All values in the table are calculated. They cover the surface energy, maximum atomic spin moment and mean nearest-neighbour distance of 12 films with (100) faces that contain silicon and come from PBEsol runs in VASP.

| crystal | crystal structure | film | surface energy (J/m²) | max. spin moment of an atom (μB) | mean nearest-neighbour distance (Å) |
|---|---|---|---|---|---|
| GdNiSi(100) | P4/nmm | 10.1 Å | 1.5 | 6.87 | 2.463 |
| EuPd2Si2(100) | I4/mmm | 4.2 Å | 1.4 | 6.57 | 2.500 |
| NdNi2Si2(100) | I4/mmm | 4.0 Å | 1.7 | 3.12 | 2.346 |
| NdMn2Si2(100) | I4/mmm | 3.9 Å | 2.0 | 3.06 | 2.468 |
| CsFe2SiAs(100) | I4mm | 7.3 Å | 0.9 | 2.23 | 2.545 |
| TiMnSi2(100) | Pmn2_1 | 5.6 Å | 2.1 | 1.78 | 2.377 |
| FeMoSi2(100) | P2_1 | 14.0 Å | 3.0 | 1.49 | 2.340 |
| ZrFe2Si2(100) | I4/mmm | 7.6 Å | 2.9 | 1.44 | 2.344 |
| HfCoNiSi2(100) | I-4m2 | 5.5 Å | 2.6 | 0.28 | 2.311 |
| CeFeSi(100) | P4/nmm | 8.0 Å | 1.6 | 0.00 | 2.390 |
| ZrCoNiSi2(100) | I-4m2 | 3.7 Å | 2.4 | 0.00 | 2.244 |
| CoRuSi2(100) | P2_1 | 4.6 Å | 2.8 | 0.00 | 2.310 |

- Splitting the table, the 3 crystals that contain cobalt give a mean maximum atomic spin moment of 0.09 μB, the remainder 2.95 μB.
- The mean nearest-neighbour distance generally follows the maximum atomic spin moment: where one is larger, the other is usually larger.
- Not every pair fits. FeMoSi2(100) has a maximum atomic spin moment of 1.49 μB and CeFeSi(100) one of 0.00 μB, yet the mean nearest-neighbour distance of FeMoSi2(100) (2.340 Å) is smaller than that of CeFeSi(100) (2.390 Å).